Computed density, formation energy, mean nearest-neighbour distance and density of states near the Fermi level across crystals of space group I4_1/amd

The table lists the density, formation energy, mean nearest-neighbour distance and density of states near the Fermi level of 6 crystals of space group I4_1/amd, calculated with rev-vdW-DF2 in VASP 6.6.1.

| crystal | density (g/cm³) | formation energy (eV/atom) | mean nearest-neighbour distance (Å) | DOS within 0.2 eV of the Fermi level (states/eV per atom) |
|---|---|---|---|---|
| CuO2 | 4.871 | -0.1873 | 1.8646 | 1.02 |
| MoO2 | 5.474 | -1.8170 | 2.0094 | 0.55 |
| CrB | 6.328 | -0.5349 | 1.9612 | 0.54 |
| FeB | 6.977 | -0.3984 | 1.9644 | 0.73 |
| MoB | 8.585 | -0.5096 | 2.0928 | 0.34 |
| WB | 15.511 | -0.3662 | 2.1078 | 0.31 |

The density of states near the Fermi level and the formation energy vary here without an evident connection. Of all entries, CuO2 reaches the highest formation energy (-0.1873 eV/atom) and MoO2 the lowest (-1.8170 eV/atom). In the series CrB -0.5349 eV/atom, MoB -0.5096 eV/atom, WB -0.3662 eV/atom, one element moves down a group, and the formation energy rises at each step.